# Transverse speed of sound, maximum zone-centre phonon frequency without LO shift and elastic constant C13 for a set of crystals of three elements

The table below lists the transverse speed of sound, maximum zone-centre phonon frequency without LO shift and elastic constant C13 of 17 crystals of three elements, all calculated with PBEsol in VASP.

```
crystal            transverse speed of sound (km/s)  max. phonon at Γ, no LO shift (cm⁻¹)  C13 (GPa)
CaAuSb (P6_3/mmc)                             1.889                                   197         24
Sc3GaH12 (R-3m)                               2.345                                  1817          7
LiNi2P2 (I4/mmm)                              3.085                                   498        102
Zn2HgTe3 (P6_3mc)                             1.704                                   195         28
SrRh2Ge2 (I4/mmm)                             2.818                                   264         60
CaPbF4 (R-3m)                                 2.201                                   323         65
NaAgBr2 (R-3m)                                1.485                                   160         26
Nb3CN2 (I4/mmm)                               4.583                                   649        119
LiAsF6 (R-3)                                  2.279                                   665         14
HfCdN2 (P3m1)                                 2.528                                   660        104
Zr2TiN3 (I4/mmm)                              4.939                                   615        111
SrHfN2 (R-3m)                                 3.762                                   604         79
ZnSiN2 (R3m)                                  4.398                                   999         96
TaRh2Ir (P4/mmm)                              3.349                                   225        216
GaCuS2 (I-42d)                                2.911                                   355         72
LiAsO3 (R-3c)                                 2.529                                   881         10
Rb3TaO8 (I-42m)                               1.761                                   903         15
```

A higher elastic constant C13 generally goes along with a higher transverse speed of sound in this set. An example of an exception is provided by Zn2HgTe3 and Sc3GaH12. The elastic constant C13 is higher for Zn2HgTe3 (28 GPa) than for Sc3GaH12 (7 GPa), but the transverse speed of sound is lower for Zn2HgTe3, at 1.704 km/s against 2.345 km/s. For the 5 entries that contain nitrogen, the mean elastic constant C13 comes to 102 GPa. The other entries average 53 GPa. Among these crystals, TaRh2Ir has the highest elastic constant C13, at 216 GPa, while Sc3GaH12 has the lowest, at 7 GPa.